**Calculated maximum atomic spin moments of crystals of space group P-6m2 that contain oxygen**

Listed: maximum atomic spin moments of 14 crystals of space group P-6m2 that contain oxygen, computed with PBE in Quantum ESPRESSO 7.5. The mean atomic mass is not a calculated result. It follows from the formula.

```
crystal    mean atomic mass (u)  max. spin moment of an atom (μB)
BaCaV2O6                  37.53                              0.20
BaSrV2O6                  42.28                              0.23
KYMo2O6                   41.59                              0.51
KYCr2O6                   32.80                              1.26
V3GeS4O                   41.08                              1.84
NaYMn2O6                  31.78                              2.39
CsYMn2O6                  42.77                              2.39
RbYMn2O6                  38.02                              2.40
BaMn2CdO6                 45.56                              2.43
BaCaMn2O6                 38.33                              2.44
BaSrMn2O6                 43.08                              2.45
BaMn2PbO6                 55.04                              2.45
Li2MnZnO4                 24.77                              2.49
Y2MnCrO6                  38.07                              3.14
```

No clear relation between the maximum atomic spin moment and the mean atomic mass is seen in this table. A mean maximum atomic spin moment of 2.51 μB is found for the 9 crystals that contain manganese, against 0.81 μB for the rest.